# Values of effective hole mass, volume per atom and effective electron mass for crystals that contain nitrogen

For 11 crystals that contain nitrogen, the table gives the effective hole mass, volume per atom and effective electron mass as calculated with PBE in Quantum ESPRESSO 7.5. Only the mean atomic mass is taken directly from the formula.

```
crystal,structure,hole mass (mₑ),volume per atom (Å³),electron mass (mₑ),mean atomic mass (u)
B2PN,R3m,0.30,8.9,0.41,17
YAl3N4,Pm-3m,0.41,10.5,0.32,28
GaAlN2,P-4m2,0.50,11.2,0.24,31
YSc2Al2GaN6,C2,0.65,10.9,0.42,32
AlGa5N6,P31m,0.46,11.6,0.19,38
GaInBN3,P3m1,0.40,11.2,0.17,40
YScGaN3,I4mm,0.41,12.4,0.17,41
YAl2In2N5,Cm,1.56,14.0,0.22,44
Y2Sc2InN5,R3m,0.43,13.1,0.36,45
Ca3SbN,Pm-3m,0.16,23.0,0.17,51
BaZnNF,P4/nmm,0.86,16.6,0.31,59
```

On the whole, the mean atomic mass rises with the volume per atom, though not in every case. A counterexample is GaAlN2, whose volume per atom of 11.2 Å³ is larger than the 10.9 Å³ of YSc2Al2GaN6, while its mean atomic mass, 31 u, is lower than the 32 u found for YSc2Al2GaN6. In the table, the largest volume per atom belongs to Ca3SbN (23.0 Å³) and the smallest volume per atom to B2PN (8.9 Å³).